We calculated the distance to the site's neighbours and maximum gap near the Fermi level of 16 point defects in crystals that contain strontium with PBEsol, using the unnamed code, and collected the results in the table below.

<table>
<tr><th>crystal</th><th>crystal structure</th><th>defect</th><th>mean distance to neighbours (Å)</th><th>max. gap near the Fermi level (eV)</th></tr>
<tr><td>Sr4SnO6</td><td>R-3c</td><td>In-doped, cell of 44 atoms</td><td>2.18</td><td>3.1</td></tr>
<tr><td>Sr6HfO8</td><td>Fm-3m</td><td>12.5% Br</td><td>3.11</td><td>1.4</td></tr>
<tr><td>SrTiGeO5</td><td>P2_1/c</td><td>V-doped, cell of 32 atoms</td><td>1.75</td><td>2.8</td></tr>
<tr><td>SrTiO3</td><td>P4/mmm</td><td>F-doped, +1.5% biaxial strain in the (001) plane, cell of 30 atoms</td><td>2.08</td><td>2.0</td></tr>
<tr><td>BaSrZr2O6</td><td>I-42m</td><td>Hf-doped, cell of 40 atoms</td><td>2.08</td><td>3.6</td></tr>
<tr><td>SrSiO3</td><td>C2/c</td><td>Ga-doped, cell of 30 atoms</td><td>1.84</td><td>4.4</td></tr>
<tr><td>Sr2Hf3O8</td><td>C2/m</td><td>P-doped, cell of 26 atoms</td><td>2.60</td><td>2.1</td></tr>
<tr><td>SrO2</td><td>Cmcm</td><td>6.25% Ba</td><td>2.62</td><td>2.6</td></tr>
<tr><td>Sr2NbAlO6</td><td>Fm-3m</td><td>S-doped, cell of 40 atoms</td><td>2.23</td><td>2.5</td></tr>
<tr><td>SrCu2SiS4</td><td>I-42m</td><td>Ge-doped, cell of 32 atoms</td><td>2.22</td><td>1.0</td></tr>
<tr><td>Sr5TeSe4</td><td>I4/m</td><td>Sb-doped, cell of 40 atoms</td><td>3.24</td><td>1.3</td></tr>
<tr><td>Sr4Te3S</td><td>Pm-3m</td><td>Ba-doped, cell of 32 atoms</td><td>3.31</td><td>1.7</td></tr>
<tr><td>Sr3V2O8</td><td>R-3m</td><td>12.5% Sn</td><td>1.94</td><td>3.5</td></tr>
<tr><td>SrGa2Te2Se2</td><td>Cccm</td><td>I-doped, cell of 28 atoms</td><td>2.84</td><td>0.8</td></tr>
<tr><td>SrCuSeF</td><td>P4/nmm</td><td>Sb-doped, cell of 32 atoms</td><td>2.55</td><td>1.0</td></tr>
<tr><td>Sr3MoO6</td><td>P2_1/c</td><td>S-doped, cell of 40 atoms</td><td>2.51</td><td>1.9</td></tr>
</table>

- By distance to the site's neighbours, Ba-doped Sr4Te3S comes out on top with 3.31 Å and V-doped SrTiGeO5 at the bottom with 1.75 Å.
- On the whole, the maximum gap near the Fermi level drops as the distance to the site's neighbours rises, though not in every case.
- The tendency does not hold for SrO2 with 6.25% Ba and Ge-doped SrCu2SiS4. With 2.62 Å, SrO2 with 6.25% Ba has a larger distance to the site's neighbours than Ge-doped SrCu2SiS4 (2.22 Å), while its maximum gap near the Fermi level, 2.6 eV, is larger than that of Ge-doped SrCu2SiS4 (1.0 eV).
- Here is a further case. Sb-doped SrCuSeF has a distance to the site's neighbours of 2.55 Å and a maximum gap near the Fermi level of 1.0 eV. Ba-doped Sr4Te3S has a larger distance to the site's neighbours of 3.31 Å, yet its maximum gap near the Fermi level is larger, at 1.7 eV.